## Calculated net spin moment per atom and density of states near the Fermi level of films with (111) faces

This table collects the net spin moment per atom and density of states near the Fermi level of 11 films with (111) faces. Each value was calculated in VASP 6.6.1 with PBE.

```
crystal      crystal structure                     film  net moment per atom (μB)  DOS within 0.2 eV of the Fermi level (states/eV per atom)
Tb3Al(111)          Cu3Au type                    5.5 Å                       4.7                                                        4.3
Fe(111)                    bcc                   10.6 Å                       2.4                                                        1.2
GaFe3(111)                   –   8 Å, Fe at the surface                       1.8                                                        0.9
Fe3Si(111)          Cu3Au type                    4.1 Å                       1.7                                                        1.1
Co(111)                    fcc                    4.1 Å                       1.7                                                        0.8
Co5Ni2(111)                  –  14 Å, Ni at the surface                       1.4                                                        1.2
MnNi3(111)          Cu3Au type                    8.2 Å                       1.4                                                        1.1
MnPt3(111)          Cu3Au type                    6.8 Å                       1.2                                                        1.1
Ni(111)                      –  12 Å, Ni at the surface                       0.7                                                        1.8
InNi3(111)          Cu3Au type                    4.3 Å                       0.3                                                        1.3
VPt3(111)           Cu3Au type                   11.3 Å                       0.2                                                        1.1
```

The net spin moment per atom and the density of states near the Fermi level show no clear relation in this table. The highest density of states near the Fermi level in the table belongs to Tb3Al(111) (4.3 states/eV per atom), the lowest to Co(111) (0.8 states/eV per atom).